Crystals of space group Pnma: formation energy and density

Here are calculated formation energy and density for 16 crystals of space group Pnma. The calculations were done with SevenNet-0 in SevenNet.

| crystal | formation energy (eV/atom) | density (g/cm³) |
|---|---|---|
| CoSi | −0.5729 | 6.1 |
| GaHO2 | −1.5975 | 5.0 |
| IrSi | −0.7200 | 12.5 |
| HfPbO3 | −2.6092 | 10.2 |
| MgTiO3 | −2.9150 | 3.9 |
| YNi | −0.4451 | 6.1 |
| RhSi | −0.8453 | 7.8 |
| In2O3 | −1.4168 | 7.2 |
| CdSnO3 | −1.4521 | 7.3 |
| BiAsSe | −0.1616 | 7.5 |
| CsPbBr3 | −1.4425 | 4.7 |
| TiAl | −0.3810 | 3.8 |
| RhGe | −0.5761 | 9.4 |
| PbZrO3 | −2.4611 | 7.9 |
| CdTiO3 | −2.2660 | 6.1 |
| CoB | −0.4423 | 7.5 |

The highest formation energy in the table belongs to BiAsSe (−0.1616 eV/atom), the lowest to MgTiO3 (−2.9150 eV/atom). In this set, density and formation energy do not seem to be related in any clear way. Down the group there is no simple trend in formation energy: CoSi −0.5729 eV/atom, RhSi −0.8453 eV/atom, IrSi −0.7200 eV/atom. Of the entries, 7 contain oxygen. Their mean formation energy is −2.1025 eV/atom, while the other crystals come to −0.6208 eV/atom.